Listed below are 8 crystals that contain silicon with their mean nearest-neighbour distance and density. The values were calculated in LAMMPS at the rigid-ion Morse level. The column of mean atomic mass was derived from the formulas alone.

```
crystal    structure  mean nearest-neighbour distance (Å)  mean atomic mass (u)  density (g/cm³)
ZrSiGe2O8       Cmm2                                 1.86                 32.71              5.5
SiGeO4          F222                                 1.64                 27.45              3.0
TiSi2SnO8       Immm                                 1.84                 29.23              5.0
CaCoSi2O6       C2/c                                 1.71                 25.12              3.7
Al2SiO5          P-1                                 1.70                 20.26              3.7
ZnSiO3          C2/m                                 1.79                 28.29              4.9
TiSiO4          Ima2                                 1.66                 23.32              1.7
Mg4SiSnO8        I-4                                 1.81                 26.57              3.5
```

Where the mean nearest-neighbour distance was larger, the density was usually higher too. The tendency did not hold for Mg4SiSnO8 and CaCoSi2O6. Mg4SiSnO8 had a mean nearest-neighbour distance of 1.81 Å and a density of 3.5 g/cm³, while CaCoSi2O6 had 1.71 Å and 3.7 g/cm³, so the larger mean nearest-neighbour distance came with the lower density.